The following 6 crystals of space group R-3m are listed with their degree of spin polarisation near the Fermi level and net spin moment per atom, as calculated with PBEsol in the unnamed program. The calculations start from structures that had already been relaxed with PBE. Unlike the other columns, the mean atomic mass is not calculated but taken from the formula of each crystal.

```
crystal  mean atomic mass (u)  degree of spin polarisation (%)  net moment per atom (μB)
Fe4Ni3                  57.07                             56.5                      1.74
Fe4Co3                  57.17                             56.0                      2.15
Ni2Cu5                  62.16                             16.6                      0.06
Fe4Pd3                  77.52                             68.7                      1.76
Ni3Ir                   92.07                             41.8                      0.57
Co3Ir                   92.25                             37.5                      1.37
```

As a rule, the crystals with the higher degree of spin polarisation near the Fermi level are also those whose net spin moment per atom is larger. One counterexample is Fe4Ni3, whose degree of spin polarisation near the Fermi level of 56.5 % is higher than that of Fe4Co3 (56.0 %), although its net spin moment per atom, 1.74 μB, is smaller than the 2.15 μB of Fe4Co3. Taking the 3 crystals that contain iron as a group, their mean net spin moment per atom is 1.88 μB. The remaining crystals average 0.67 μB.